The density of states near the Fermi level and formation energy of 14 crystals that contain tin are given below. These values come from calculations with r2SCAN+rVV10 in VASP.

```
crystal,DOS within 0.2 eV of the Fermi level (states/eV per atom),formation energy (eV/atom)
SnO (P4/nmm),0.028,-1.45
ZnCuSn2O4 (P4mm),0.214,-1.20
GeSnBr2O2 (P4mm),0.491,-1.07
NaSn2As2 (R-3m),0.288,-0.33
SnP (R3m),0.042,0.03
Mo3Sn (Pm-3n),0.561,0.03
GeSn (zinc blende),0.013,0.03
GeSnTe2 (P4mm),0.344,0.10
Si4Ge2SnC3 (R3m),0.173,0.11
SiGeSn2 (R3m),0.149,0.20
V4GeSn3 (Cm),0.839,0.31
SiSn8C (Imm2),0.201,0.39
GeSn5C4 (R3m),0.143,0.72
Sn2C3 (R3m),0.155,1.22
```

Of all the crystals, V4GeSn3 has the highest density of states near the Fermi level, with 0.839 states/eV per atom. At the other end stands GeSn, with 0.013 states/eV per atom. Does the density of states near the Fermi level follow the formation energy? For these crystals, no clear pattern emerges.